Here you will find 11 crystals of two elements, each with its density of states near the Fermi level, Fermi velocity and volume per atom as calculated in SIESTA at the PW91 level.

| crystal | DOS within 0.2 eV of the Fermi level (states/eV per atom) | mean Fermi velocity (×10⁵ m/s) | volume per atom (Å³) |
|---|---|---|---|
| VH2 (fluorite) | 0.5 | 3.411 | 6.205 |
| ScH2 (fluorite) | 0.2 | 5.442 | 9.050 |
| MoN (NiAs type) | 0.5 | 6.770 | 10.117 |
| BAs (rock salt) | 0.4 | 12.162 | 12.647 |
| ZrC (rock salt) | 0.2 | 5.615 | 13.109 |
| FePt (CsCl type) | 1.4 | 3.152 | 14.466 |
| NiAs (NiAs type) | 0.6 | 5.149 | 14.759 |
| Al2Pt (I4/mmm) | 0.2 | 9.868 | 15.490 |
| IrSn (NiAs type) | 0.4 | 7.040 | 20.063 |
| Li2Sc (I4/mmm) | 0.9 | 2.626 | 20.237 |
| PdSi (zinc blende) | 0.4 | 9.562 | 20.447 |

PdSi has the largest volume per atom in the table, at 20.447 Å³, and VH2 the smallest, at 6.205 Å³. Knowing the volume per atom of a crystal in this table tells you little about its density of states near the Fermi level. With a volume per atom of 20.237 Å³, Li2Sc is very close to PdSi at 20.447 Å³. In density of states near the Fermi level, however, the two are well apart, at 0.9 states/eV per atom and 0.4 states/eV per atom.